Computed density, band gap and volume per atom of crystals that contain lithium

The table lists density, band gap and volume per atom for 9 crystals that contain lithium, calculated at the WC level with Quantum ESPRESSO. Band gaps calculated with WC usually fall below measured ones.

| crystal | structure | density (g/cm³) | band gap (eV) | volume per atom (Å³) |
|---|---|---|---|---|
| LiY2Pt | Heusler | 7.460 | 0.00 | 21.138 |
| LiTaO3 | Cmcm | 5.586 | 3.68 | 14.023 |
| LiTaO3 | R3c | 7.420 | 3.72 | 10.558 |
| LiMgAgSn | F-43m | 5.775 | 0.00 | 18.535 |
| Li2Te | antifluorite | 3.480 | 2.35 | 22.501 |
| LiAg | CsCl type | 6.317 | 0.00 | 15.088 |
| Li2BrCl | R-3m | 2.961 | 4.99 | 18.121 |
| LiBr | rock salt | 3.624 | 4.94 | 19.893 |
| LiMgAuSn | F-43m | 7.899 | 0.00 | 18.233 |

A larger band gap tends to go with a lower density. LiTaO3 (R3c) and LiMgAgSn run against this trend. The band gap of LiTaO3 (R3c) is larger (3.72 eV against 0.00 eV), but its density is higher (7.420 g/cm³ against 5.775 g/cm³).